Computed electron affinity and minimum direct gap for a set of sheets that contain hafnium

What follows is a table of 18 sheets that contain hafnium together with their electron affinity and minimum direct gap, each value calculated with LDA in GPAW. A prior relaxation with PBE+D3(BJ) provided the crystal structures on which these calculations are based.

```
crystal                      form  electron affinity (eV)  minimum direct gap (eV)
HfPt2Se6                 2 layers                   4.957                    0.751
HfS3                 single layer                   5.170                    0.979
HfSe2        parallel, Se over Se                   5.404                    1.220
Zr2HfSe6             single layer                   5.411                    0.362
ZrHf3Se4S4           single layer                   5.414                    0.498
Hf4Se3S5             single layer                   5.415                    0.655
Hf3Se2S4             single layer                   5.418                    0.734
HfSeS                    4 layers                   5.450                    1.369
ZrHf2Se3S3               2 layers                   5.537                    0.552
ZrHf3S8              single layer                   5.566                    0.933
Zr2Hf2Se3S5          single layer                   5.585                    0.521
ZrHf2S6                  4 layers                   5.612                    1.438
HfS2                     4 layers                   5.620                    1.692
ZrHfS4                   2 layers                   5.680                    0.828
Hf3TiS8                  2 layers                   5.830                    0.507
Hf2TiS6              single layer                   5.851                    0.438
HfSn2Se6                 2 layers                   5.863                    0.637
Hf2TiSnS8                2 layers                   6.230                    0.534
```

The electron affinity gives little indication of the minimum direct gap here, since the two do not follow each other in any clear way. A mean minimum direct gap of 0.493 eV is found for the 3 crystals that contain titanium, and one of 0.878 eV for the remaining crystals.